### Calculated lattice parameter a and minimum optical phonon frequency for crystals of space group I-42m that contain sulfur

The table lists 10 crystals of space group I-42m that contain sulfur. For each, it gives the lattice parameter a and minimum optical phonon frequency. All values were calculated with MACE-MPA-0 in MACE.

```
crystal,a (Å),min. optical phonon at Γ (cm⁻¹)
SrCaPb2S6,7.0409,-136.30
Zr3HfS8,6.2498,-54.52
HfAu4S4,5.8796,-39.93
ZrAu4S4,5.9012,-35.74
MgAu2GeS4,5.6719,-29.90
ZnAu2SnS4,5.6329,-27.29
Cu2HgGeS4,5.5715,41.60
KNa2PS4,7.0350,66.66
GaCu2BS4,5.0508,87.06
Li2ZnSnS4,5.5263,92.66
```

There is an inverse trend here. Where the lattice parameter a is larger, the minimum optical phonon frequency is mostly lower. Not every pair fits. KNa2PS4 has the larger lattice parameter a, 7.0350 Å compared with 5.8796 Å for HfAu4S4. Its minimum optical phonon frequency, 66.66 cm⁻¹, is higher than the -39.93 cm⁻¹ of HfAu4S4.

Look at the negative entries in this table. A negative frequency here stands for an imaginary one. An imaginary frequency means the structure is not stable in this form.